We calculated the band gaps of 13 crystals of four elements with r2SCAN+D3(BJ), using GPAW 26.7.0, and collected the results in the table below. The column for mean atomic mass followed from the composition alone and did not depend on the calculations.

| crystal | band gap (eV) | mean atomic mass (u) |
|---|---|---|
| NbWSe2S2 (P-6m2) | 0.000 | 83 |
| AlGaCu2Se4 (I-4) | 1.052 | 67 |
| Hf2TaNbTe8 (C2/m) | 0.000 | 138 |
| In8TeSe4S3 (P3m1) | 0.575 | 91 |
| Na2Bi2SO3 (Imm2) | 1.821 | 68 |
| Li6IBrCl4 (Cmmm) | 5.987 | 33 |
| AlGaTlP3 (P3m1) | 0.971 | 66 |
| Ga3CuP2S2 (P-4m2) | 1.075 | 50 |
| AlGa3AsP3 (R3m) | 1.665 | 50 |
| PtSn2Se5S (Cm) | 1.143 | 95 |
| TaWMo2Se8 (Pmm2) | 0.000 | 99 |
| WSnTeS3 (P3m1) | 0.000 | 88 |
| Mo4TeSe3S4 (Pm) | 0.636 | 73 |

A mean band gap of 0.000 eV was found for the 3 crystals that contain tungsten, and one of 1.492 eV for the rest. The mean atomic mass tended to fall as the band gap rose. One deviation concerned PtSn2Se5S and Mo4TeSe3S4. Although PtSn2Se5S had the larger band gap, with 1.143 eV against 0.636 eV, its mean atomic mass (95 u) was higher than that of Mo4TeSe3S4 (73 u).